# Films with (100) faces: calculated ionisation energy, electron affinity and band gap

The table that follows reports the ionisation energy, electron affinity and band gap of 11 films with (100) faces, each calculated with HSE06 in the unnamed plane-wave code. All structures had previously been relaxed with PBEsol, a different method from the one used for the properties.

| crystal | crystal structure | film | ionisation energy (eV) | electron affinity (eV) | band gap (eV) |
|---|---|---|---|---|---|
| AlGaInSb3(100) | Imm2 | 4.4 Å | 5.210 | 3.69 | 1.52 |
| Ca4As2O(100) | I4/mmm | 4.5 Å | 3.408 | 1.95 | 1.46 |
| Sr2ZrHfO6(100) | I4/m | 11.5 Å | 6.952 | 1.63 | 5.32 |
| PbO2(100) | Pbcn | 5.1 Å | 8.500 | 6.83 | 1.67 |
| Sr2ZnAsP(100) | Cmc2_1 | 6.3 Å | 3.829 | 3.07 | 0.76 |
| La5As4P(100) | Immm | 4.3 Å | 3.698 | 2.27 | 1.43 |
| AlGa4As3P2(100) | I-4m2 | 7.9 Å | 5.621 | 3.88 | 1.74 |
| NbAlO4(100) | P2_1 | 14.6 Å | 8.611 | 4.59 | 4.02 |
| Al3In2P5(100) | Imm2 | 6.0 Å | 5.967 | 4.73 | 1.24 |
| LiGeBO4(100) | I-4 | 4.5 Å | 8.477 | 4.55 | 3.93 |
| Li2ScInO4(100) | I-4m2 | 6.4 Å | 6.045 | 2.13 | 3.91 |

- Among these crystals, Sr2ZrHfO6(100) has the largest band gap at 5.32 eV, while Sr2ZnAsP(100) has the smallest at 0.76 eV.
- The ionisation energy and the band gap largely move together, so a higher ionisation energy mostly comes with a larger band gap.
- The trend does not hold for PbO2(100) and Sr2ZrHfO6(100). Although the ionisation energy of PbO2(100), 8.500 eV, is higher than that of Sr2ZrHfO6(100), 6.952 eV, its band gap is smaller, at 1.67 eV against 5.32 eV.
- The ionisation energy of Al3In2P5(100) (5.967 eV) is close to that of Li2ScInO4(100) (6.045 eV), whereas their band gap is clearly different (1.24 eV and 3.91 eV).